The table lists the density of states near the Fermi level and work function of 9 films with (110) faces. All values were calculated with vdW-DF-cx in VASP. The atomic positions and cell shapes had been optimised with r2SCAN in advance.

| crystal | crystal structure | film | DOS within 0.2 eV of the Fermi level (states/eV per atom) | work function (eV) |
|---|---|---|---|---|
| PtRu(110) | P4/mmm | 7.6 Å | 1.573 | 5.6 |
| NiRu(110) | P4/mmm | 5.4 Å | 1.648 | 5.0 |
| AlPt(110) | CsCl type | 10.8 Å | 0.362 | 4.9 |
| ZnRu2Ge(110) | P4/mmm | 8.4 Å | 1.238 | 4.8 |
| AlRu2W(110) | Heusler | 8.6 Å | 0.680 | 4.8 |
| InAs(110) | rock salt | 16.0 Å | 0.605 | 4.7 |
| Hf2TiC3(110) | I4/mmm | 11.3 Å | 0.153 | 4.3 |
| HfAl(110) | Cmcm | 9.3 Å | 0.944 | 3.3 |
| ZrTi2CN2(110) | I4mm | 8.7 Å | 0.276 | 3.0 |

Across the table, the work function is largest for PtRu(110) and smallest for ZrTi2CN2(110). The two values are 5.6 eV and 3.0 eV. Where the work function is larger, the density of states near the Fermi level is usually higher as well. One exception concerns AlPt(110) and HfAl(110). Of the two, AlPt(110) has the larger work function, at 4.9 eV compared with 3.3 eV. Its density of states near the Fermi level of 0.362 states/eV per atom is nevertheless lower than the 0.944 states/eV per atom found for HfAl(110). The 4 crystals that contain ruthenium have a mean work function of 5.0 eV. The remaining crystals average 4.0 eV.